Calculated density and elastic constant C33 of crystals that contain cobalt

Using UPET 0.3.1 with PET-OMat-S, the density and elastic constant C33 were computed for 8 crystals that contain cobalt. The table below summarises the results.

| crystal | structure | density (g/cm³) | C33 (GPa) |
|---|---|---|---|
| La2FeCoSi2 | P-4m2 | 6.2 | 97.49 |
| CoRhAs | P-62m | 9.4 | 187.13 |
| Co6Pd | P-3m1 | 9.4 | 319.39 |
| Co2NiPtAs2 | P-62m | 10.8 | 158.05 |
| CoNi6Pd | P4/mmm | 9.4 | 267.98 |
| MnFe2Co9 | P4/mmm | 8.8 | 182.19 |
| Al5Co3Rh2 | P-6m2 | 6.1 | 147.61 |
| Co5Ni2Pt3 | P3m1 | 13.1 | 323.32 |

Of the crystals in the table, Co5Ni2Pt3 had the highest elastic constant C33, at 323.32 GPa, and La2FeCoSi2 the lowest, at 97.49 GPa. Crystals with a higher density tended to have a higher elastic constant C33 as well. This tendency did not hold for Co2NiPtAs2 and CoRhAs. Although Co2NiPtAs2 had the higher density (10.8 g/cm³ against 9.4 g/cm³), its elastic constant C33 of 158.05 GPa was lower than the 187.13 GPa of CoRhAs.